Calculations with PBEsol in GPAW gave the gap between filled and empty levels and maximum shift of a host atom of the 6 point defects in crystals that contain cadmium listed here.

| crystal | crystal structure | defect | gap between filled and empty levels (eV) | max. shift of a host atom (Å) |
|---|---|---|---|---|
| ZnCdSeS | R3m | Cd-on-Zn antisite, cell of 28 atoms | 1.054 | 0.15 |
| ZnCdTe2 | P3m1 | Cd-on-Zn antisite, cell of 36 atoms | 0.779 | 0.14 |
| CdMoSiO6 | P312 | Si interstitial, cell of 28 atoms | 0.048 | 0.23 |
| Cd6SeS5 | P3m1 | Cd vacancy (site 6 of 6), cell of 35 atoms | 0.000 | 0.29 |
| ZnCdTeSe | P3m1 | Zn vacancy, cell of 35 atoms | 0.000 | 0.26 |
| Cd4Hg2SeS5 | P3m1 | H interstitial, cell of 37 atoms | 0.000 | 0.73 |

Crystals with a larger gap between filled and empty levels mostly had a smaller maximum shift of a host atom. The Cd-on-Zn antisite in ZnCdSeS was an exception when compared with the Cd-on-Zn antisite in ZnCdTe2. Its gap between filled and empty levels was larger, 1.054 eV against 0.779 eV, and yet its maximum shift of a host atom was larger, 0.15 Å against 0.14 Å. Averaged over the 3 crystals that contain zinc, the gap between filled and empty levels was 0.611 eV. For the remaining crystals the mean was 0.016 eV.